The values in this table come from RPBE calculations in GPAW 26.7.0 and cover the band gaps of 16 crystals that contain oxygen. A relaxation with PBE precedes these calculations and supplies the crystal structures. The mean atomic mass in the table follows from the formula and is not a calculated result.

| crystal | structure | mean atomic mass (u) | band gap (eV) |
|---|---|---|---|
| TaOsSb2O8 | I-4 | 62 | 0.00 |
| LuNbO4 | Pmc2_1 | 55 | 2.89 |
| SnSiO4 | Pmn2_1 | 35 | 1.83 |
| Zn4TeO3 | P-43m | 55 | 0.00 |
| Li2TaVO6 | R3 | 34 | 2.81 |
| SiGe2SnO8 | P2 | 35 | 1.89 |
| MoSO | half-Heusler | 48 | 0.41 |
| Mg7ZnO8 | P2/m | 23 | 3.74 |
| LaFeNO | P4/nmm | 56 | 0.00 |
| HfCd2SnO6 | I4/m | 62 | 1.23 |
| SiGeO4 | P6_3 | 27 | 4.30 |
| AgBiO2 | Pmc2_1 | 87 | 0.89 |
| AlInCu2O4 | P-3m1 | 42 | 0.66 |
| SiO2 | P6_3/mmc | 20 | 5.44 |
| W2SO9 | Cmmm | 45 | 0.00 |
| GeO2 | Pbcn | 35 | 1.51 |

In general, the band gap falls as the mean atomic mass rises, although not in every case. The tendency does not hold between HfCd2SnO6 and W2SO9: the mean atomic mass is 62 u for HfCd2SnO6 and 45 u for W2SO9, but the band gap is 1.23 eV for HfCd2SnO6 and 0.00 eV for W2SO9, so HfCd2SnO6 has the larger band gap. The mean atomic mass hardly separates LuNbO4 (55 u) from LaFeNO (56 u), while the band gap does: 2.89 eV against 0.00 eV. Averaged over the 4 crystals that contain silicon, the band gap is 3.37 eV, compared with 1.18 eV for the rest.